The table below gives the band gaps of 8 crystals that contain calcium, calculated with AM05 in VASP. Note on method: the structures were relaxed with HSE06 ahead of, and independently of, the calculations reported here. Mean atomic masses are included for reference. They are fixed by the composition and do not come from the calculations.

```
crystal,mean atomic mass (u),band gap (eV)
CaTiO3 (I4/mcm),27.2,2.3
CaHfN2 (R-3m),61.6,0.5
SrCaO2 (P-3m1),39.9,3.0
Ca3Zr2HfN6 (C2/m),47.1,0.4
Ca3ZrHf2N6 (C2/m),54.4,0.4
Ca2ScRuO6 (C2/m),32.2,0.0
CaSnO3 (I4/mcm),41.4,2.4
CaZrN2 (R-3m),39.8,0.4
```

In terms of band gap, SrCaO2 (3.0 eV) and Ca2ScRuO6 (0.0 eV) mark the two ends of the range. There is no evident trend linking the band gap to the mean atomic mass across these entries.